Computed mean nearest-neighbour distance and net spin moment per atom of films that contain nickel

The mean nearest-neighbour distance and net spin moment per atom of 6 films that contain nickel were calculated with r2SCAN in the unnamed plane-wave code and are listed below.

\begin{tabular}{lrrrr}
\hline
crystal & crystal structure & film & mean nearest-neighbour distance (Å) & net moment per atom (μB) \\
\hline
NiWO4(110) & P2/c & 7.1 Å & 1.861 & 0.3 \\
Mg4NiO5(100) & C2/m & 8.6 Å & 1.974 & 0.2 \\
Mg5Ni2O7(110) & – & 10 Å, Ni at the surface & 2.037 & 0.3 \\
Ni2Cu7(10-10) & P-31m & 3.7 Å & 2.389 & 0.1 \\
Ni2Cu5(110) & – & 9 Å, Ni at the surface & 2.425 & 0.2 \\
Co3Ni2Pt(001) & I4\_1/amd & 21.0 Å & 2.482 & 1.3 \\
\hline
\end{tabular}

There is no clear relation between the net spin moment per atom and the mean nearest-neighbour distance of these crystals. Mean nearest-neighbour distance: maximum 2.482 Å (Co3Ni2Pt(001)), minimum 1.861 Å (NiWO4(110)).